## Minimum optical phonon frequency and density across a set of crystals that contain silver

Using UPET with PET-OMat-S, I calculated the minimum optical phonon frequency and density of 16 crystals that contain silver, as listed below.

| crystal | structure | min. optical phonon at Γ (cm⁻¹) | density (g/cm³) |
|---|---|---|---|
| TiGa2Ag | Heusler | 125.0 | 7.309 |
| AlFeNiAg | F-43m | 121.0 | 7.521 |
| Ta3Ag | Cu3Au type | 113.6 | 15.020 |
| Al3Cu2Ag | Fmm2 | 83.4 | 5.744 |
| MgScTlAg | F-43m | 74.0 | 7.534 |
| Cu3Ag | Pmmn | 71.5 | 9.290 |
| Ti2Ag2SiGe | Pmn2_1 | 71.1 | 6.931 |
| TiAl4Ag2Mo | P4/mmm | 66.0 | 6.075 |
| Ag2Se | I4/mmm | 37.1 | 7.310 |
| Mn2GaAg4Pb | R-3m | 34.2 | 9.252 |
| AgInTe2 | R3m | 23.1 | 5.618 |
| ScAgTeS | P1 | 19.2 | 4.488 |
| In4Ni6AgPd | Pmm2 | −34.2 | 8.403 |
| AgGeN | P6_3mc | −49.4 | 7.290 |
| Ti2Cu5AgMo2 | P4mm | −116.4 | 8.272 |
| VAg2PbO4 | P-6m2 | −167.4 | 6.736 |

In this table the minimum optical phonon frequency and the density showed no clear relation. Ta3Ag had the highest density in the table (15.020 g/cm³), and ScAgTeS had the lowest density (4.488 g/cm³).

In the phonon table, a negative frequency stood for an imaginary one, which meant the structure was not stable in this form.